## Calculated densities of states near the Fermi level for crystals of space group P-3m1

This brief covers 8 crystals of space group P-3m1. The densities of states near the Fermi level in the table come from my r2SCAN calculations in VASP. All calculations start from structures relaxed with PBEsol. I took the mean atomic mass from the formula, not from the calculations.

```
crystal	DOS within 0.2 eV of the Fermi level (states/eV per atom)	mean atomic mass (u)
Al6Cu2Ru	0.36	43
Ti2TaC2N	0.33	52
HfRu2N3	0.56	70
HfTa2O6	0.27	71
ZrTa2SiC2	0.56	84
FeNiTe2	0.85	92
HfW2N3	0.37	98
Ag5Pt	0.28	122
```

In this table, the density of states near the Fermi level and the mean atomic mass show no clear relation. FeNiTe2 has the highest density of states near the Fermi level here (0.85 states/eV per atom), while HfTa2O6 has the lowest (0.27 states/eV per atom).